I calculated the Debye temperature, elastic constant C11, longitudinal speed of sound and density of 19 crystals of two elements with MACE-MPA-0. The program used was MACE. The results are collected in the table.

```
crystal,structure,elastic Debye temperature (K),C11 (GPa),longitudinal speed of sound (km/s),density (g/cm³)
TaHg3,Cu3Au type,189.85,142.8,3.206,16.06
Pd3Se2,R32,189.82,93.1,3.316,8.15
Li2Ag,R3m,196.34,48.2,3.332,3.78
Cd3Pd,Cu3Au type,194.94,95.9,3.372,9.54
Mg2Pt,antifluorite,228.81,104.9,3.802,6.61
MgAg,CsCl type,250.35,70.6,3.871,5.93
HfCu,CsCl type,255.84,153.8,3.908,11.92
BaS,rock salt,253.61,89.9,4.335,4.17
Ge7C,P-43m,285.02,104.7,4.645,5.42
PtAs2,Pa-3,329.64,261.7,4.772,10.38
AlAs,Pa-3,353.74,103.9,5.289,3.88
ZrOs,CsCl type,356.74,382.2,5.326,13.13
Ru3Ge,P6_3/mmc,321.86,363.9,5.630,11.10
NbRu3,Cu3Au type,405.41,343.3,5.893,10.91
CoRu,NiAs type,495.70,450.0,6.292,10.61
NiRu2,P-62m,481.44,469.3,6.374,11.11
NiSi2,fluorite,458.00,219.6,6.983,4.72
HfB2,P6/mmm,688.43,546.5,7.019,11.09
MgS,rock salt,546.54,131.5,7.293,2.64
```

Among these crystals, the density is highest for TaHg3, with 16.06 g/cm³. It is lowest for MgS, with 2.64 g/cm³. Crystals with a higher elastic constant C11 tend to have a higher density as well. This is a general trend and not a strict rule.

The trend does not hold for CoRu and TaHg3. CoRu has an elastic constant C11 of 450.0 GPa, while TaHg3 has 142.8 GPa. However, CoRu has a density of 10.61 g/cm³, which is lower than the 16.06 g/cm³ of TaHg3. A mean density of 5.06 g/cm³ is found for the 3 crystals that contain magnesium. The remaining crystals give a mean of 9.12 g/cm³.